### Data set: maximum gap near the Fermi level, change in volume per atom, maximum atomic spin moment and distance to the site's neighbours of point defects in crystals that contain sulfur

The table below gives calculated maximum gap near the Fermi level, change in volume per atom, maximum atomic spin moment and distance to the site's neighbours for 7 point defects in crystals that contain sulfur, obtained with r2SCAN as implemented in the unnamed plane-wave code.

| crystal | crystal structure | defect | max. gap near the Fermi level (eV) | change in volume (%) | max. spin moment of an atom (μB) | mean distance to neighbours (Å) |
|---|---|---|---|---|---|---|
| Ag2SO3 | P2_1/c | Ga-doped, cell of 48 atoms | 1.438 | 0.364 | 0.24 | 1.79 |
| Hg3S2Cl2 | I2_13 | 12.5% Se | 0.877 | 0.693 | 0.54 | 2.80 |
| HfSn3S8 | R-3m | Sb-doped, cell of 48 atoms | 0.287 | 1.662 | 0.23 | 2.87 |
| ZnS | wurtzite | Rh-doped, cell of 36 atoms | 1.097 | 0.375 | 1.74 | 2.38 |
| KAuS | Cmcm | N-doped, cell of 24 atoms | 1.191 | −1.121 | 0.57 | 2.00 |
| Mg2ZnSe2S | I-4m2 | 11.1% As | 0.921 | 1.109 | 0.33 | 2.67 |
| Ge2Se3S | C2 | 16.7% As | 0.630 | −2.400 | 0.34 | 2.44 |

Crystals with a larger change in volume per atom generally also have a larger distance to the site's neighbours, although the pattern is not without exceptions. The trend does not hold for Ga-doped Ag2SO3 and Ge2Se3S with 16.7% As. Although Ga-doped Ag2SO3 has the larger change in volume per atom of the two (0.364 % versus −2.400 %), its distance to the site's neighbours of 1.79 Å is smaller than that of Ge2Se3S with 16.7% As (2.44 Å).